## Calculated band gap, density, electronic permittivity and static permittivity: crystals that contain hydrogen

In VASP, we ran PBEsol calculations on 14 crystals that contain hydrogen. The table holds the resulting band gap, density, electronic permittivity and static permittivity.

```
crystal           band gap (eV)  density (g/cm³)  electronic relative permittivity  static relative permittivity
BaMgFeH6 (F-43m)            1.3            3.927                               6.0                         79.25
KHF2 (R-3m)                 6.7            1.912                               1.7                          4.46
NaLi3H4 (Pm-3m)             3.3            1.036                               4.0                         20.53
CaMgFeH6 (F-43m)            1.5            2.863                               5.4                         15.34
Mg4H5F3 (Imm2)              4.2            2.112                               2.9                          8.02
Li8PH2N (I-4)               1.4            1.207                               6.1                         26.28
SrAsH (R3m)                 0.4            4.226                               8.1                         13.84
KPTeH2O3 (Cm)               2.9            3.162                               3.3                          7.26
YbH2 (Pnma)                 2.5            9.058                               4.8                          9.16
LiH2N (Fddd)                3.3            1.246                               2.8                          6.50
AlGaH6 (Imma)               1.0            1.801                               4.8                         13.08
LiHO (R3m)                  4.7            1.766                               2.6                          7.62
Na2PtH6 (Fm-3m)             3.3            4.332                               3.4                          6.97
ZnH2SO5 (P-1)               4.4            3.410                               2.9                          8.07
```

The static permittivity ranges from 4.46 for KHF2 to 79.25 for BaMgFeH6. If you compare the static permittivity and the electronic permittivity column, you will see that a higher static permittivity mostly goes with a higher electronic permittivity.

Not every pair fits. Take Mg4H5F3 (static permittivity 8.02, electronic permittivity 2.9) and Na2PtH6 (static permittivity 6.97, electronic permittivity 3.4): Mg4H5F3 has the higher static permittivity, yet its electronic permittivity is lower. A further exception appears when BaMgFeH6 is compared with SrAsH. The static permittivity of BaMgFeH6 is higher, at 79.25 versus 13.84, while the electronic permittivity of BaMgFeH6 is lower, at 6.0 versus 8.1. Among the crystals in the table, 3 contain magnesium. Their mean static permittivity is 34.20, compared with 11.25 for all others. With PBEsol, calculated band gaps tend to come out smaller than the measured values.